# Calculated effective hole mass, effective electron mass and band gap of crystals that contain germanium

For each of 9 crystals that contain germanium, the table gives the effective hole mass, effective electron mass and band gap as calculated with PBE in FLEUR. All crystal structures were relaxed beforehand with rev-vdW-DF2.

| crystal | structure | hole mass (mₑ) | electron mass (mₑ) | band gap (eV) |
|---|---|---|---|---|
| Sc4GeTe7 | P-3m1 | 0.392 | 0.606 | 0.4 |
| GeBi3SbTe7 | P3m1 | 0.069 | 0.111 | 0.3 |
| GeBi3SbS7 | P3m1 | 0.435 | 0.234 | 0.6 |
| Ge3SnI8 | P-6m2 | 1.151 | 0.778 | 1.2 |
| GeSnO2 | P4mm | 1.152 | 0.276 | 0.7 |
| Sc2Ge2S5 | P-3m1 | 0.530 | 0.378 | 0.9 |
| GePbO2 | P4mm | 1.180 | 0.288 | 1.0 |
| Ge2As2Te5 | P-3m1 | 0.068 | 0.079 | 0.3 |
| Ge3SnBr8 | P-6m2 | 1.738 | 1.110 | 1.7 |

The largest effective hole mass in the table belongs to Ge3SnBr8, at 1.738 mₑ, and the smallest to Ge2As2Te5, at 0.068 mₑ. There is a general tendency for a larger band gap to be accompanied by a larger effective hole mass.

The tendency does not hold for Ge3SnI8 and GeSnO2. Here the crystal with the larger band gap, Ge3SnI8 (1.2 eV against 0.7 eV), has the smaller effective hole mass (1.151 mₑ against 1.152 mₑ). Averaged over the 3 crystals that contain tin, the effective hole mass is 1.347 mₑ. For the others the mean is 0.446 mₑ.